# Calculated shear modulus, bulk modulus and volume per atom for a set of crystals that contain oxygen

The table below lists the shear modulus, bulk modulus and volume per atom of 7 crystals that contain oxygen. All values were calculated with PBE in VASP 6.6.1.

```
crystal    structure  shear modulus (GPa)  bulk modulus (GPa)  volume per atom (Å³)
SnO2             R32                 5.47               23.17                26.986
ScCuSeO         Pmm2                42.92               83.39                16.426
CaTiTeO2      P4/mmm                47.80               88.48                18.318
ZnCdO2         P-4m2                27.00              108.84                14.562
La2O3          P-3m1                36.78              114.27                16.603
BaSrHf2O6       Cmmm                97.43              154.07                14.473
Ba2ZrNbO6     P4/mmm                89.87              157.88                14.645
```

- The largest volume per atom in the table belongs to SnO2, with 26.986 Å³. The smallest volume per atom is that of BaSrHf2O6, with 14.473 Å³.
- The table shows a tendency for the bulk modulus to decrease as the volume per atom increases, such that crystals with a larger volume per atom mostly have a lower bulk modulus.
- CaTiTeO2 and ScCuSeO do not follow the tendency. The volume per atom is 18.318 Å³ for CaTiTeO2 and 16.426 Å³ for ScCuSeO, so larger for CaTiTeO2, while the bulk modulus of CaTiTeO2 (88.48 GPa) is higher than that of ScCuSeO (83.39 GPa).